### Calculated elastic constant C13, transverse speed of sound and volume per atom for crystals of space group P6_3/mmc

The table lists the elastic constant C13, transverse speed of sound and volume per atom of 11 crystals of space group P6_3/mmc, calculated with r2SCAN in VASP.

| crystal | C13 (GPa) | transverse speed of sound (km/s) | volume per atom (Å³) |
|---|---|---|---|
| WN2 | 220.46 | 4.42 | 9.508 |
| MoN2 | 196.56 | 5.47 | 9.468 |
| Pd | 143.02 | 1.47 | 15.004 |
| TiAs | 92.90 | 3.69 | 17.300 |
| Hf3AlC2 | 78.28 | 3.52 | 15.185 |
| Al | 63.25 | 3.78 | 15.910 |
| KTaO2 | 60.27 | 3.53 | 12.597 |
| SrGa2P2 | 32.61 | 3.53 | 22.389 |
| BaAuBi | 19.49 | 1.63 | 33.080 |
| CsHgSb | 8.43 | 1.44 | 40.835 |
| KHgSb | 7.74 | 1.64 | 34.683 |

Volume per atom and transverse speed of sound mostly change in opposite directions, with larger volumes per atom going along with lower transverse speeds of sound. SrGa2P2 and Pd go against this. SrGa2P2 has the larger volume per atom (22.389 Å³ against 15.004 Å³), yet its transverse speed of sound, 3.53 km/s, is higher than that of Pd, 1.47 km/s.

The tendency likewise fails for Al and KTaO2. With 15.910 Å³ against 12.597 Å³, Al has the larger volume per atom, while its transverse speed of sound (3.78 km/s) is higher than that of KTaO2 (3.53 km/s). With volumes per atom of 15.004 Å³ and 15.185 Å³, Pd and Hf3AlC2 are close in volume per atom. Their transverse speeds of sound, 1.47 km/s and 3.52 km/s, differ clearly.